The formation energy, density of states near the Fermi level and lattice parameter a of 6 crystals of space group P6_322 were calculated with PBEsol, using ABINIT, and are collected in the table.

| crystal | formation energy (eV/atom) | DOS within 0.2 eV of the Fermi level (states/eV per atom) | a (Å) |
|---|---|---|---|
| Y3O | −1.459 | 1.3 | 6.10 |
| Zr3O | −1.476 | 0.7 | 5.59 |
| Sc3O | −1.524 | 1.4 | 5.57 |
| Mg3N | −0.295 | 0.4 | 5.39 |
| V3N | −0.814 | 1.1 | 4.78 |
| Ni3N | −0.062 | 0.6 | 4.55 |

Crystals with a higher formation energy tend to have a smaller lattice parameter a. Y3O and Sc3O run counter to this trend. The formation energy is −1.459 eV/atom for Y3O and −1.524 eV/atom for Sc3O, whereas the lattice parameter a is 6.10 Å and 5.57 Å, so that the lattice parameter a of Y3O is larger despite its higher formation energy.

Y3O has the largest lattice parameter a in the table (6.10 Å), and Ni3N the smallest lattice parameter a (4.55 Å). Averaged over the 3 crystals that contain oxygen, the lattice parameter a is 5.75 Å. For the remaining crystals, the mean is 4.91 Å.